# Calculated effective electron mass and minimum direct gap of crystals that contain oxygen

For 14 crystals that contain oxygen, the effective electron mass and minimum direct gap were calculated with PBE+D3(BJ) using GPAW, and the results are given below. No calculation is needed for the mean atomic mass, which follows from the formula. Some of these crystals exist only on paper. Calculations like these do not show whether they can be made.

```
crystal    structure  electron mass (mₑ)  minimum direct gap (eV)  mean atomic mass (u)
MgPbO2          Amm2               0.417                      1.2                    66
AlInO3      P6_3/mmc               0.270                      2.6                    38
BaCO3            R3m               0.960                      4.7                    39
KYTaInO6        P4mm               0.439                      2.7                    52
ZnSnO2        P4/nmm               0.377                      1.5                    54
Cd3Pb5O8        Imm2               0.473                      1.4                    94
MgCdSnO3        P4mm               0.391                      1.3                    51
PtO2       CdI2 type               0.931                      1.9                    76
V2O5             P-1               2.875                      1.9                    26
ZnSiO3          C2/m               0.370                      2.7                    28
Na2SO4          Fddd               0.524                      5.2                    20
MgSnO2          P4mm               0.501                      1.9                    44
MgSn5O6           Pm               0.486                      1.2                    59
ZrCdBr2O2       P4mm               0.408                      1.4                    66
```

Here the effective electron mass shows no consistent relation to the minimum direct gap. The effective electron mass is largest for V2O5 (2.875 mₑ) and smallest for AlInO3 (0.270 mₑ).